For 6 crystals that contain chlorine, we calculated the band gap and effective electron mass with PBE+D3, using GPAW, and gathered the results in the table. The structures themselves were not relaxed in these calculations. That step had been done earlier with PBE. Unlike the other properties, the mean atomic mass needs no calculation beyond simple arithmetic, since it comes straight from the formula.

```
crystal             band gap (eV)  electron mass (mₑ)  mean atomic mass (u)
Rb2SnBr5Cl (I4mm)             1.4                 0.4                    81
Rb2SnBr3Cl3 (Fmm2)            1.6                 0.5                    71
Rb2SnBrCl5 (I4mm)             2.1                 0.6                    61
CuAgCl2 (P3m1)                0.3                 0.2                    61
LiCuCl2 (P3m1)                1.4                 0.4                    35
LiH2ClO (Cmcm)                5.4                 0.5                    12
```

The effective electron mass generally follows the band gap. Crystals with a larger band gap mostly show a larger effective electron mass, even if not all of them do. Not every crystal fits. LiH2ClO has a band gap of 5.4 eV and Rb2SnBrCl5 one of 2.1 eV, so the band gap of LiH2ClO is larger. Yet the effective electron mass of LiH2ClO is smaller: 0.5 mₑ against 0.6 mₑ. LiH2ClO has the largest band gap in the table, at 5.4 eV, and CuAgCl2 the smallest, at 0.3 eV.